# The mean nearest-neighbour distance, band gap and formation energy of crystals of space group Imm2 that contain sulfur

For 13 crystals of space group Imm2 that contain sulfur, the table gives the mean nearest-neighbour distance, band gap and formation energy. These are calculated values, obtained with r2SCAN in VASP 6.6.1. The mean atomic mass is included for reference and follows from the formula, not from any calculation.

| crystal | mean atomic mass (u) | mean nearest-neighbour distance (Å) | band gap (eV) | formation energy (eV/atom) |
|---|---|---|---|---|
| In2GeTe2S2 | 88.80 | 2.5927 | 0.00 | -0.28 |
| Zr2SeS | 73.37 | 2.6842 | 0.00 | -1.69 |
| Sr2RuS2O2 | 53.20 | 2.3102 | 0.00 | -1.75 |
| Cu2SiSeS2 | 49.71 | 2.2050 | 0.51 | -0.50 |
| In2SeS2 | 74.55 | 2.5163 | 0.66 | -0.70 |
| Cd3TeSeS | 95.98 | 2.6469 | 0.95 | -0.68 |
| Zn2HgS3 | 71.25 | 2.3669 | 1.39 | -0.71 |
| Zn5Te2Se2S | 77.21 | 2.4766 | 1.55 | -0.72 |
| BeCd2SeS2 | 62.82 | 2.2797 | 2.06 | -0.86 |
| Zn3Se2S | 64.36 | 2.3749 | 2.07 | -0.89 |
| GaInTeS2 | 75.25 | 2.4128 | 2.22 | -0.68 |
| MgCd2S3 | 57.55 | 2.4780 | 2.24 | -1.08 |
| Zn7SeS6 | 52.07 | 2.3392 | 2.39 | -0.96 |

We see no clear trend linking the band gap to the mean nearest-neighbour distance in this set. The mean band gap is 1.85 eV for the 4 crystals that contain zinc and 0.96 eV for all others.